## Crystals of space group P4/nmm that contain arsenic: densities

We ran PBE calculations in VASP on 13 crystals of space group P4/nmm that contain arsenic, and the table shows the resulting densities. Note on the columns: the mean atomic mass follows from the formula alone and does not depend on the calculations.

<table>
<tr><th>crystal</th><th>mean atomic mass (u)</th><th>density (g/cm³)</th></tr>
<tr><td>LaCrAsO</td><td>70</td><td>6.280</td></tr>
<tr><td>YCuAs2</td><td>76</td><td>6.620</td></tr>
<tr><td>NaFeAs</td><td>51</td><td>4.678</td></tr>
<tr><td>InFeAsS</td><td>69</td><td>5.786</td></tr>
<tr><td>SrNi2As2</td><td>71</td><td>6.683</td></tr>
<tr><td>ZrCoAs</td><td>75</td><td>6.910</td></tr>
<tr><td>NbAsO5</td><td>35</td><td>4.332</td></tr>
<tr><td>FeAgAs</td><td>80</td><td>8.510</td></tr>
<tr><td>NbSiAs</td><td>65</td><td>6.643</td></tr>
<tr><td>SrPd2As2</td><td>90</td><td>7.321</td></tr>
<tr><td>LaZn2AlAs</td><td>74</td><td>5.960</td></tr>
<tr><td>LaIr2As2</td><td>135</td><td>11.776</td></tr>
<tr><td>BaCaLuAsO6</td><td>52</td><td>6.627</td></tr>
</table>

Of all the crystals in the table, LaIr2As2 has the highest density at 11.776 g/cm³, while NbAsO5 has the lowest at 4.332 g/cm³. The mean atomic mass and the density broadly move together here, with a higher mean atomic mass typically paired with a higher density. One exception to this is LaZn2AlAs, which has a higher mean atomic mass than NbSiAs (74 u against 65 u), yet its density of 5.960 g/cm³ is lower than the 6.643 g/cm³ of NbSiAs. LaZn2AlAs ends up less dense than NbSiAs even though its atoms are heavier. The explanation lies in the volume per atom, 20.707 Å³ for LaZn2AlAs against 16.325 Å³ for NbSiAs, because density is the mean atomic mass divided by that volume. Likewise, YCuAs2 has a higher mean atomic mass than SrNi2As2, with 76 u against 71 u, and still its density of 6.620 g/cm³ is lower than the 6.683 g/cm³ found for SrNi2As2. Splitting the table helps here: the 3 crystals that contain lanthanum reach a mean density of 8.005 g/cm³, and the remaining ones 6.411 g/cm³.